Crystals of space group Cmmm compared by net spin moment per atom, density of states near the Fermi level and degree of spin polarisation near the Fermi level

Here 9 crystals of space group Cmmm appear with their net spin moment per atom, density of states near the Fermi level and degree of spin polarisation near the Fermi level, each computed with PW91 using FLEUR. Before these calculations, PBEsol relaxes the crystal structures.

| crystal | net moment per atom (μB) | DOS within 0.2 eV of the Fermi level (states/eV per atom) | degree of spin polarisation (%) |
|---|---|---|---|
| MnAu3 | 1.06 | 0.435 | 29 |
| MnCu3 | 0.89 | 0.464 | 31 |
| MnAg3 | 1.01 | 0.470 | 39 |
| NbRuO4 | 0.05 | 0.676 | 18 |
| CoAg3 | 0.42 | 0.733 | 60 |
| NbFe | 0.75 | 0.814 | 7 |
| Fe2CoRh | 2.09 | 0.931 | 62 |
| CoPd | 1.08 | 0.982 | 72 |
| Ni3Pd | 0.58 | 1.569 | 79 |

In most pairs of crystals, the one with the higher degree of spin polarisation near the Fermi level also has the higher density of states near the Fermi level. MnCu3 and NbFe go against this tendency: MnCu3 has the higher degree of spin polarisation near the Fermi level (31 % against 7 %), yet its density of states near the Fermi level is lower (0.464 states/eV per atom against 0.814 states/eV per atom).